Here are 6 crystals of three elements with their mean nearest-neighbour distance, density and formation energy. Every value was computed with r2SCAN, and the runs were done in VASP.

<table>
<tr><th>crystal</th><th>structure</th><th>mean nearest-neighbour distance (Å)</th><th>density (g/cm³)</th><th>formation energy (eV/atom)</th></tr>
<tr><td>ThCoSn</td><td>P-62m</td><td>2.8348</td><td>10.8</td><td>-0.47</td></tr>
<tr><td>Zn3Ag3Sn2</td><td>Pm</td><td>2.7361</td><td>8.3</td><td>0.09</td></tr>
<tr><td>Nb2Pd3Te8</td><td>Pbam</td><td>2.6551</td><td>6.9</td><td>-0.49</td></tr>
<tr><td>In3SbAs2</td><td>P2/m</td><td>2.8629</td><td>6.9</td><td>-0.10</td></tr>
<tr><td>Ti2InN</td><td>P6_3/mmc</td><td>2.3180</td><td>6.5</td><td>-1.23</td></tr>
<tr><td>ZrTiSi4</td><td>C2/m</td><td>2.5148</td><td>4.5</td><td>-0.57</td></tr>
</table>

ThCoSn stands out with the highest density in the table (10.8 g/cm³), and ZrTiSi4 has the lowest density (4.5 g/cm³). Sorting the table by density shows that the formation energy mostly increases along with it, in the sense that a higher density tends to go with a higher formation energy. An exception to this trend shows up with ThCoSn and Zn3Ag3Sn2. Although ThCoSn has the higher density of the two (10.8 g/cm³ against 8.3 g/cm³), its formation energy is lower, at -0.47 eV/atom against 0.09 eV/atom.